**Table of bulk modulus, minimum optical phonon frequency, elastic constant C44 and elastic constant C13 for crystals of space group P3m1**

We calculate the bulk modulus, minimum optical phonon frequency, elastic constant C44 and elastic constant C13 of 19 crystals of space group P3m1 with SevenNet-l3i5 in SevenNet 0.13.0, and the table below gives the results.

```json
[
  {"crystal": "TaNbVN3", "bulk modulus (GPa)": 208.57, "min. optical phonon at Γ (cm⁻¹)": 57.8, "C44 (GPa)": 87.7, "C13 (GPa)": 132.35},
  {"crystal": "Mn2HgTe2Se", "bulk modulus (GPa)": 40.99, "min. optical phonon at Γ (cm⁻¹)": 24.5, "C44 (GPa)": 9.9, "C13 (GPa)": 28.41},
  {"crystal": "Nb5MoC3N3", "bulk modulus (GPa)": 277.06, "min. optical phonon at Γ (cm⁻¹)": 65.8, "C44 (GPa)": 102.1, "C13 (GPa)": 204.60},
  {"crystal": "ZrGe3Sn4", "bulk modulus (GPa)": 55.05, "min. optical phonon at Γ (cm⁻¹)": 19.7, "C44 (GPa)": 6.0, "C13 (GPa)": 52.75},
  {"crystal": "CoRh", "bulk modulus (GPa)": 207.32, "min. optical phonon at Γ (cm⁻¹)": 24.9, "C44 (GPa)": 69.0, "C13 (GPa)": 149.92},
  {"crystal": "TiCr4CN4", "bulk modulus (GPa)": 340.33, "min. optical phonon at Γ (cm⁻¹)": 97.9, "C44 (GPa)": 111.8, "C13 (GPa)": 173.54},
  {"crystal": "Si5SnPbC5", "bulk modulus (GPa)": 122.18, "min. optical phonon at Γ (cm⁻¹)": 32.8, "C44 (GPa)": 27.3, "C13 (GPa)": 50.18},
  {"crystal": "Mg4Hg2TeSe5", "bulk modulus (GPa)": 40.90, "min. optical phonon at Γ (cm⁻¹)": 18.7, "C44 (GPa)": 12.9, "C13 (GPa)": 27.75},
  {"crystal": "Al6CoRu3", "bulk modulus (GPa)": 136.17, "min. optical phonon at Γ (cm⁻¹)": 65.0, "C44 (GPa)": 44.5, "C13 (GPa)": 103.79},
  {"crystal": "Mg6TeS5", "bulk modulus (GPa)": 50.64, "min. optical phonon at Γ (cm⁻¹)": 33.9, "C44 (GPa)": 16.1, "C13 (GPa)": 33.38},
  {"crystal": "AlGa4InSb6", "bulk modulus (GPa)": 33.25, "min. optical phonon at Γ (cm⁻¹)": 22.6, "C44 (GPa)": 13.8, "C13 (GPa)": 19.05},
  {"crystal": "Al2SbAs", "bulk modulus (GPa)": 54.27, "min. optical phonon at Γ (cm⁻¹)": 65.4, "C44 (GPa)": 20.4, "C13 (GPa)": 36.94},
  {"crystal": "Al2InSb2As", "bulk modulus (GPa)": 49.55, "min. optical phonon at Γ (cm⁻¹)": 39.8, "C44 (GPa)": 16.1, "C13 (GPa)": 34.40},
  {"crystal": "Ti2NbAs2C", "bulk modulus (GPa)": 144.55, "min. optical phonon at Γ (cm⁻¹)": 78.8, "C44 (GPa)": 79.8, "C13 (GPa)": 125.08},
  {"crystal": "Si5Sn7", "bulk modulus (GPa)": 53.33, "min. optical phonon at Γ (cm⁻¹)": 18.6, "C44 (GPa)": 12.3, "C13 (GPa)": 42.09},
  {"crystal": "HfGe3Sn4", "bulk modulus (GPa)": 55.37, "min. optical phonon at Γ (cm⁻¹)": 18.1, "C44 (GPa)": 5.1, "C13 (GPa)": 52.32},
  {"crystal": "NbMo3CN3", "bulk modulus (GPa)": 343.48, "min. optical phonon at Γ (cm⁻¹)": 65.3, "C44 (GPa)": 89.9, "C13 (GPa)": 216.59},
  {"crystal": "TiMoC", "bulk modulus (GPa)": 204.27, "min. optical phonon at Γ (cm⁻¹)": 215.1, "C44 (GPa)": 80.4, "C13 (GPa)": 167.95},
  {"crystal": "MgZnCdS3", "bulk modulus (GPa)": 57.70, "min. optical phonon at Γ (cm⁻¹)": 43.9, "C44 (GPa)": 16.0, "C13 (GPa)": 39.96}
]
```

AlGa4InSb6 gives the lowest elastic constant C13 we find in this table, 19.05 GPa, while NbMo3CN3 gives the highest elastic constant C13, 216.59 GPa. The bulk modulus tends to rise with the elastic constant C13: where the elastic constant C13 is higher, the bulk modulus is mostly higher too. ZrGe3Sn4 and Si5SnPbC5 go against this tendency: ZrGe3Sn4 has the higher elastic constant C13 (52.75 GPa against 50.18 GPa), yet its bulk modulus is lower, 55.05 GPa against 122.18 GPa. A second exception involves TiMoC and TaNbVN3: TiMoC has the higher elastic constant C13 (167.95 GPa against 132.35 GPa), yet its bulk modulus is lower than that of TaNbVN3 (204.27 GPa against 208.57 GPa). The 3 crystals that contain molybdenum have a mean elastic constant C13 of 196.38 GPa, the others one of 68.87 GPa. Calculations like these cannot tell whether every listed crystal can be made, and some exist only on paper.